## Crystals of space group R-3m that contain oxygen: minimum direct gap, refractive index, birefringence and mean nearest-neighbour distance

Table lists 8 crystals of space group R-3m that contain oxygen with minimum direct gap, refractive index, birefringence and mean nearest-neighbour distance, calculated with PBEsol in the unnamed plane-wave code.

```
crystal    minimum direct gap (eV)  long-wavelength refractive index  birefringence, extraordinary less ordinary index  mean nearest-neighbour distance (Å)
Ba3Ta2O8                      4.58                              1.94                                              0.04                               2.0244
Ba3As2O8                      4.51                              1.90                                              0.02                               1.9130
LaAgO2                        2.97                              2.23                                             -0.07                               2.1158
Ba2CuO2F                      2.25                              1.94                                             -0.14                               2.2201
CuScO2                        2.19                              2.47                                             -0.17                               1.8855
LiScO2                        3.84                              1.94                                             -0.30                               1.8512
GaCuO2                        1.66                              2.46                                             -0.30                               1.8780
AlGaCu2O4                     2.12                              2.43                                             -0.33                               1.8714
```

In most rows a larger mean nearest-neighbour distance goes with a higher birefringence. Ba2CuO2F and Ba3Ta2O8 go against the trend. Mean nearest-neighbour distance: 2.2201 Å and 2.0244 Å. Birefringence: -0.14 and 0.04, so the birefringence of Ba2CuO2F is lower.